**Computed Drude plasma energy and maximum atomic spin moment of crystals that contain platinum**

Listed here are 12 crystals that contain platinum with their Drude plasma energy and maximum atomic spin moment. These are calculated values, obtained with PBE in VASP, not measurements.

```
crystal	structure	Drude plasma energy (eV)	max. spin moment of an atom (μB)
CuAgPtIr	P3m1	5.144	0.30
MnNiPdPt	Pmmm	5.511	3.65
CoNiPt	I4mm	6.245	1.86
NiCu2Pt	Pmm2	4.938	0.17
FeNi2Pt	P3m1	5.498	2.76
Fe2PdPt	I4/mmm	6.027	2.97
Co2PdPt	P4/mmm	6.483	1.92
Mn2NiPt	I4/mmm	5.505	3.71
Ni2CuPt	P-6m2	5.741	0.59
Mn2PdPt	P4mm	4.586	3.06
FeCoPt2	Cmmm	6.187	3.02
Ni2PdPt	R-3m	6.377	0.80
```

The largest maximum atomic spin moment in the table belongs to Mn2NiPt (3.71 μB). The smallest maximum atomic spin moment belongs to NiCu2Pt (0.17 μB). Knowing the maximum atomic spin moment of a crystal here tells one little about its Drude plasma energy. The 3 crystals that contain copper have a mean maximum atomic spin moment of 0.35 μB. For the others the mean is 2.64 μB.